Calculations with LDA in PySCF gave density of states near the Fermi level and work function for 6 films that contain hafnium. The table collects the results. The crystal structures had been relaxed beforehand with PBEsol.

| crystal | crystal structure | film | DOS within 0.2 eV of the Fermi level (states/eV per atom) | work function (eV) |
|---|---|---|---|---|
| HfC(001) | rock salt | 6.9 Å | 0.2 | 4.70 |
| Hf2Au(001) | I4/mmm | 17.3 Å | 1.2 | 4.44 |
| Hf3Ge2(100) | P4/mbm | 7.1 Å | 1.1 | 4.19 |
| Hf5Te2Se3(11-20) | – | 9 Å, Te at the surface | 0.6 | 3.98 |
| HfSe(11-20) | – | 9 Å, Se at the surface | 0.6 | 3.87 |
| HfN(001) | rock salt | 9.0 Å | 0.4 | 2.73 |

Across this table, knowing the density of states near the Fermi level of a crystal says little about its work function. The work function ranges from 2.73 eV for HfN(001) to 4.70 eV for HfC(001).